The band gap, lattice parameter c, mean nearest-neighbour distance and density of 10 crystals of space group C2/m that contain fluorine are given below. These values come from calculations with PBEsol in GPAW 26.7.0.

| crystal | band gap (eV) | c (Å) | mean nearest-neighbour distance (Å) | density (g/cm³) |
|---|---|---|---|---|
| Bi4N3F3 | 0.00 | 9.0743 | 2.32 | 9.31 |
| Sb4N3F3 | 0.18 | 9.3293 | 2.18 | 6.43 |
| Sn2OF5 | 1.87 | 8.2252 | 2.01 | 5.17 |
| As4N3F3 | 0.35 | 8.5568 | 2.04 | 5.15 |
| Ba2GeSnF12 | 5.27 | 9.8562 | 2.01 | 4.99 |
| Ge2OF5 | 3.15 | 7.6386 | 1.84 | 4.72 |
| Rb4FeAgF8 | 0.00 | 8.8200 | 2.27 | 4.25 |
| Na4AlGaNi2F14 | 1.33 | 7.4077 | 1.97 | 3.57 |
| NaAgH2F4 | 2.38 | 6.3357 | 1.45 | 3.37 |
| K4AlCuF8 | 1.13 | 8.5643 | 2.12 | 3.04 |

Look at As4N3F3 0.35 eV, Sb4N3F3 0.18 eV, Bi4N3F3 0.00 eV. The crystals differ only in one element, which descends its group. The band gap decreases throughout. There is a general trend between the band gap and the mean nearest-neighbour distance. It is not strict, but a larger band gap mostly means a smaller mean nearest-neighbour distance. Ba2GeSnF12 and NaAgH2F4 run against this tendency. Although Ba2GeSnF12 has the larger band gap (5.27 eV, compared with 2.38 eV for NaAgH2F4), its mean nearest-neighbour distance of 2.01 Å is larger than the 1.45 Å of NaAgH2F4. Consider only the 3 crystals that contain nitrogen. Their mean band gap comes to 0.18 eV. The remaining crystals give a mean of 2.16 eV. With PBEsol, calculated band gaps usually come out smaller than measured band gaps.